For 12 crystals of space group P4mm that contain silver we calculated lattice parameter a and density of states near the Fermi level with r2SCAN, using VASP 6.6.1, and collected the results in the table.

| crystal | a (Å) | DOS within 0.2 eV of the Fermi level (states/eV per atom) |
|---|---|---|
| Cu2Ag2TeSe | 4.26 | 0.07 |
| Ni3Ag3Sn2 | 4.10 | 0.54 |
| InAg2SbO5 | 3.98 | 0.48 |
| GaAgTeSe | 3.45 | 0.38 |
| Ti2Nb2Cu5Ag | 3.22 | 0.62 |
| Ti2Ta2Cu5Ag | 3.21 | 0.59 |
| Ti2Cu5AgW2 | 3.19 | 0.43 |
| Ti2Cu5AgMo2 | 3.17 | 0.43 |
| InAg | 3.10 | 0.38 |
| Co2AgPd2Si5 | 2.81 | 0.47 |
| NiAgIr2 | 2.73 | 0.95 |
| NiCu2Ag | 2.72 | 0.47 |

Of all entries, NiAgIr2 has the highest density of states near the Fermi level (0.95 states/eV per atom) and Cu2Ag2TeSe the lowest density of states near the Fermi level (0.07 states/eV per atom). We see no clear relation between the lattice parameter a and the density of states near the Fermi level here. The lattice parameter a hardly differs between NiAgIr2 and NiCu2Ag, at 2.73 Å and 2.72 Å, while the density of states near the Fermi level is 0.95 states/eV per atom for NiAgIr2 and 0.47 states/eV per atom for NiCu2Ag. Averaged over the 3 crystals that contain nickel, the density of states near the Fermi level is 0.65 states/eV per atom, against 0.43 states/eV per atom for the rest.